Calculated mean nearest-neighbour distance and density for crystals of space group R-3m that contain carbon

Mean nearest-neighbour distance and density were calculated for 10 crystals of space group R-3m that contain carbon with optB88-vdW in VASP and are collected below.

```
crystal   mean nearest-neighbour distance (Å)  density (g/cm³)
Hf2PC                                   2.416             10.9
TaNbC2                                  2.241             10.9
ZrVC2                                   2.186              6.3
Hf2BC                                   2.348             11.9
TaVC2                                   2.154             10.4
Hf2Ta3C5                                2.262             13.6
Al4C3                                   1.972              2.9
Hf2CN                                   2.291             13.1
C                                       1.423              2.2
Hf2CO                                   2.274             13.1
```

Hf2PC has the largest mean nearest-neighbour distance in the table, 2.416 Å. C has the smallest, 1.423 Å. In most rows a higher density goes with a larger mean nearest-neighbour distance. Hf2Ta3C5 vs Hf2PC: the density of Hf2Ta3C5 is higher (13.6 g/cm³ vs 10.9 g/cm³), its mean nearest-neighbour distance smaller (2.262 Å vs 2.416 Å). Contrary to the trend.